## Memo on longitudinal speed of sound and Fermi velocity of crystals of space group I4/mmm

I ran PBEsol calculations in VASP for 10 crystals of space group I4/mmm and collected their longitudinal speed of sound and Fermi velocity in the table below.

| crystal | longitudinal speed of sound (km/s) | mean Fermi velocity (×10⁵ m/s) |
|---|---|---|
| Li3Ag | 3.6 | 7.7 |
| NbGe2 | 6.2 | 7.0 |
| PtBi2 | 2.5 | 7.5 |
| NbSi2 | 8.0 | 6.8 |
| V2Al | 7.5 | 2.9 |
| Au3Sn | 3.0 | 8.9 |
| NbAs2 | 5.9 | 8.1 |
| NbW2 | 5.3 | 8.4 |
| NbNi3 | 6.3 | 4.1 |
| VNi3 | 6.7 | 2.7 |

Longitudinal speed of sound and Fermi velocity broadly move in opposite directions. Most crystals with a higher longitudinal speed of sound have a lower Fermi velocity. One exception is NbW2: its longitudinal speed of sound is higher than that of PtBi2 (5.3 km/s against 2.5 km/s), yet its Fermi velocity is higher (8.4 ×10⁵ m/s against 7.5 ×10⁵ m/s). Crystals that contain niobium (5 of them) average 6.3 km/s in longitudinal speed of sound, while the remaining ones average 4.7 km/s.